Computed maximum atomic spin moment and density of states near the Fermi level of crystals that contain manganese

Here are maximum atomic spin moment and density of states near the Fermi level for 18 crystals that contain manganese. The calculations used PBE and were carried out in Quantum ESPRESSO.

```
crystal,max. spin moment of an atom (μB),DOS within 0.2 eV of the Fermi level (states/eV per atom)
SrMnNO2 (P4/mmm),2.0,0.27
MnNiP2 (P-3m1),2.0,0.50
Mn2CoPd (P-6m2),3.5,0.60
MnTe (rock salt),4.2,0.61
MnCoB2 (I-4m2),1.6,0.62
Ba2MnCoO6 (P4/mmm),2.3,0.62
MnFePt2 (I-4m2),3.6,0.65
Mn2NiAu (P4/mmm),3.7,0.68
MnTl2CoBr6 (P-3m1),4.3,0.70
MnNiSb2 (P-3m1),3.1,0.72
Mn2CdNi (P4/mmm),3.6,0.74
Mn2FeSiC (P4/mmm),1.0,0.80
MnFePt6 (P4/mmm),3.9,0.81
Mn2FeSn (Ama2),2.1,0.97
Mg2Mn6CN (P4/mmm),1.6,1.02
Mn3InC (Pm-3m),1.9,1.04
MnCoNi5Pt (Pmmm),3.4,1.25
MnRu (Cmmm),2.9,1.34
```

The maximum atomic spin moment ranges from 1.0 μB for Mn2FeSiC to 4.3 μB for MnTl2CoBr6. No clear trend links density of states near the Fermi level and maximum atomic spin moment in these data.